Using CP2K with rev-vdW-DF2, we computed the ionisation energy and mean nearest-neighbour distance for a set of 7 sheets that contain oxygen, listed in the table that follows.

```
crystal,form,ionisation energy (eV),mean nearest-neighbour distance (Å)
V2O5,single layer,9.1,1.7071
MoO3,single layer,8.7,1.7767
SnO2,single layer,8.5,2.1345
ZrHfO4,single layer,8.2,2.0944
InBrO,2 layers,7.3,2.3461
WO2,single layer,6.9,2.0412
PbO,single layer,4.7,2.2654
```

The largest mean nearest-neighbour distance belongs to InBrO and the smallest mean nearest-neighbour distance to V2O5, with 2.3461 Å and 1.7071 Å respectively. On the whole, the mean nearest-neighbour distance and the ionisation energy run against each other: where the mean nearest-neighbour distance is larger, the ionisation energy tends to be lower. Compare SnO2 with WO2: the mean nearest-neighbour distance is larger for SnO2 (2.1345 Å against 2.0412 Å), while the ionisation energy is higher (8.5 eV against 6.9 eV).